Table of elastic constant C44, mean nearest-neighbour distance, transverse speed of sound and Poisson's ratio for crystals that contain indium

This page lists the elastic constant C44, mean nearest-neighbour distance, transverse speed of sound and Poisson's ratio of 10 crystals that contain indium. I calculated all values with MACE-MPA-0 in MACE 0.3.16.

| crystal | structure | C44 (GPa) | mean nearest-neighbour distance (Å) | transverse speed of sound (km/s) | Poisson's ratio |
|---|---|---|---|---|---|
| AlGaInAs3 | P3m1 | 22.5 | 2.5149 | 2.4 | 0.3134 |
| In3BN4 | P-43m | 80.3 | 1.8261 | 3.1 | 0.3256 |
| Al2In3As3P2 | R3m | 22.5 | 2.5110 | 2.5 | 0.3218 |
| Y3InN | Pm-3m | 64.4 | 2.6187 | 3.2 | 0.2189 |
| In4Ag3 | I4/mmm | 6.5 | 3.0470 | 0.8 | 0.4337 |
| In2AsP | R3m | 20.6 | 2.6141 | 2.2 | 0.3240 |
| GaInSe3 | R32 | 4.2 | 2.6293 | 1.1 | 0.4453 |
| Al3Ga3In2N8 | P-4 | 134.2 | 1.9567 | 4.2 | 0.2702 |
| AlGaIn2N4 | P-42m | 85.0 | 1.9902 | 3.3 | 0.2931 |
| LiInTe2 | P3m1 | 8.0 | 2.7525 | 1.4 | 0.3000 |

I see a general tendency for a higher elastic constant C44 to go with a higher transverse speed of sound. One exception is In3BN4: its elastic constant C44 is higher than that of Y3InN (80.3 GPa against 64.4 GPa), yet its transverse speed of sound is lower (3.1 km/s against 3.2 km/s). The highest elastic constant C44 in the table belongs to Al3Ga3In2N8 (134.2 GPa), the lowest to GaInSe3 (4.2 GPa). Averaged over the 4 crystals that contain nitrogen, the elastic constant C44 is 91.0 GPa, against 14.1 GPa for the rest.